We ran revPBE calculations in VASP for 8 crystals of space group P4/mmm and report their density and volume per atom in the following table. The column with the mean atomic mass needs no calculation, since the formula fixes it.

```
crystal    density (g/cm³)  volume per atom (Å³)  mean atomic mass (u)
AlNi                  5.78                12.308                 42.84
Ba2TiPbO6             6.83                15.210                 62.57
NbRu                  9.91                16.249                 96.99
NbRh                 10.05                16.171                 97.91
ZrHfN2               10.27                12.032                 74.43
TaCo2Rh              12.68                13.155                100.43
VIr                  14.34                14.076                121.58
TaCo2Ir              15.32                13.307                122.76
```

In most cases, the crystal with the higher mean atomic mass also has the higher density. An example that does not fit is NbRu, whose mean atomic mass (96.99 u) is higher than that of ZrHfN2 (74.43 u), although its density (9.91 g/cm³) is lower than that of ZrHfN2 (10.27 g/cm³).

Density is the mean atomic mass divided by the volume per atom. The atoms of NbRu are heavier than those of ZrHfN2, yet NbRu is less dense, because its volume per atom of 16.249 Å³ is larger than the 12.032 Å³ of ZrHfN2. The density ranges from 5.78 g/cm³ for AlNi to 15.32 g/cm³ for TaCo2Ir.